Calculated elastic constant C44, elastic constant C11 and density of crystals that contain iridium

We calculated the elastic constant C44, elastic constant C11 and density of 8 crystals that contain iridium with SevenNet-l3i5 in SevenNet and give the results in the table.

```
crystal,C44 (GPa),C11 (GPa),density (g/cm³)
AlIr7 (I4/mmm),142.76,437.15,19.8
Ir3Si (Cu3Au type),111.63,437.58,17.9
AlNiPtIr (R3m),6.08,289.96,14.1
Cu7Ir (P4/mmm),72.85,190.27,10.7
LiBeCuIr (F-43m),86.31,234.65,10.2
MgTiGaIr (F-43m),92.08,124.26,9.3
CsLaIrO4 (I4mm),6.57,171.80,8.1
Ni2IrSi6 (I4/mmm),31.10,200.04,6.2
```

- On the whole, the density rises with the elastic constant C11: where the elastic constant C11 is higher, the density tends to be higher too.
- This does not hold for Ni2IrSi6 against MgTiGaIr. With 200.04 GPa its elastic constant C11 is higher than the 124.26 GPa of MgTiGaIr, but its density is lower: 6.2 g/cm³ compared with 9.3 g/cm³.
- No crystal here has an elastic constant C11 above that of Ir3Si, which is 437.58 GPa, and none has one below that of MgTiGaIr, which is 124.26 GPa.